**The shear modulus, band gap, elastic constant C11 and mean nearest-neighbour distance of selected crystals that contain lead, as calculated**

The table below collects the shear modulus, band gap, elastic constant C11 and mean nearest-neighbour distance for 13 crystals that contain lead. Every value comes from an r2SCAN calculation carried out in VASP 6.6.1.

| crystal | structure | shear modulus (GPa) | band gap (eV) | C11 (GPa) | mean nearest-neighbour distance (Å) |
|---|---|---|---|---|---|
| NbPbAsO6 | P312 | 45 | 1.6 | 246.7 | 1.9432 |
| NbAlPb2O6 | Fm-3m | 99 | 2.9 | 294.7 | 2.1036 |
| Ti2Pb2O5 | P4/mmm | 58 | 0.0 | 291.7 | 2.1363 |
| BaNb2PbO6 | Fm-3m | 68 | 0.0 | 338.3 | 2.2085 |
| Si3Pb | P-4m2 | 45 | 0.0 | 137.6 | 2.4638 |
| Si2Pb | P3m1 | 38 | 0.0 | 112.4 | 2.5171 |
| PbO | rock salt | 41 | 0.0 | 177.1 | 2.6096 |
| RhPb | P6/mmm | 56 | 0.0 | 204.6 | 2.7899 |
| SiPb3 | P-4m2 | 11 | 0.0 | 53.1 | 2.8088 |
| Pt3Pb | Cu3Au type | 47 | 0.0 | 240.9 | 2.8975 |
| CdPb2Te3 | P-3m1 | 18 | 0.3 | 68.4 | 3.1614 |
| ThPb2 | P4/nmm | 16 | 0.0 | 103.4 | 3.2440 |
| ThPb3 | Cu3Au type | 19 | 0.0 | 78.1 | 3.4625 |

As a rule, though not without exceptions, the crystals whose shear modulus is higher are also those whose elastic constant C11 is higher. Set against NbPbAsO6, RhPb breaks the pattern: with 56 GPa its shear modulus is higher than the 45 GPa of NbPbAsO6, but with 204.6 GPa its elastic constant C11 is lower than the 246.7 GPa of NbPbAsO6.